Shear modulus, mean nearest-neighbour distance and birefringence for a set of crystals that contain lanthanum

Here we look at 9 crystals that contain lanthanum. For each one, the shear modulus, mean nearest-neighbour distance and birefringence were calculated with PBEsol, using the unnamed code.

| crystal | structure | shear modulus (GPa) | mean nearest-neighbour distance (Å) | birefringence, extraordinary less ordinary index |
|---|---|---|---|---|
| LaYV2O8 | I-4 | 54 | 1.8366 | -0.09 |
| LaCuO2 | P6_3/mmc | 27 | 1.9475 | -0.11 |
| La2CdSiO6 | R-3 | 44 | 1.9633 | -0.08 |
| LaAl2SbO6 | P4/mmm | 127 | 2.0229 | -0.09 |
| LaAgO2 | R-3m | 24 | 2.1158 | -0.07 |
| LaLuO3 | P-6m2 | 39 | 2.2855 | 0.27 |
| La2O3 | P-3m1 | 44 | 2.4186 | -0.02 |
| La2HSeSF | P-6m2 | 50 | 2.5949 | 0.00 |
| La2HSeSF | P3m1 | 50 | 2.5949 | 0.00 |

The birefringence ranges from -0.11 for LaCuO2 up to 0.27 for LaLuO3. Broadly speaking, where the mean nearest-neighbour distance is larger, the birefringence is higher as well. Not every pair follows this. The birefringence of La2HSeSF (P-6m2) (0.00) is lower than that of LaLuO3 (0.27), even though La2HSeSF (P-6m2) has a larger mean nearest-neighbour distance, 2.5949 Å against 2.2855 Å. These results do not show whether each crystal can be made in practice, and some of them are known only on paper.